Minimum direct gap, electron affinity and ionisation energy of films with (010) faces that contain nitrogen

For 8 films with (010) faces that contain nitrogen, the table gives the minimum direct gap, electron affinity and ionisation energy as calculated with LAK in VASP. The structures used here are those relaxed with PBEsol.

```
crystal        crystal structure                   film  minimum direct gap (eV)  electron affinity (eV)  ionisation energy (eV)
ScAlN2(010)                 C2/m                  4.5 Å                    0.742                     3.2                   3.927
AlB3PN3(010)                  Cm                  7.0 Å                    1.309                     3.9                   5.208
Si2GeN4(010)              P2_1/m                  7.4 Å                    1.495                     4.6                   6.072
ScAlInN3(010)               Imm2                  8.9 Å                    2.090                     2.4                   4.493
ZnGeN2(010)               Pna2_1                 12.8 Å                    2.192                     4.0                   6.236
YScIn2N4(010)                  –  9 Å, Y at the surface                    2.193                     1.9                   3.592
AlGa2N3(010)                Immm                  8.3 Å                    2.343                     3.0                   4.673
ScInN2(010)                 Pmmn                  9.1 Å                    2.389                     2.4                   4.283
```

The largest electron affinity belongs to Si2GeN4(010) (4.6 eV), the smallest electron affinity to YScIn2N4(010) (1.9 eV). In most cases, a crystal whose ionisation energy is higher also has a larger electron affinity. ScAlInN3(010) and ScAlN2(010) run against this tendency. ScAlInN3(010) has the higher ionisation energy, 4.493 eV against 3.927 eV, but its electron affinity, 2.4 eV, is smaller than the 3.2 eV of ScAlN2(010). Mean electron affinity: 2.2 eV for the 3 crystals that contain indium, 3.7 eV for the rest.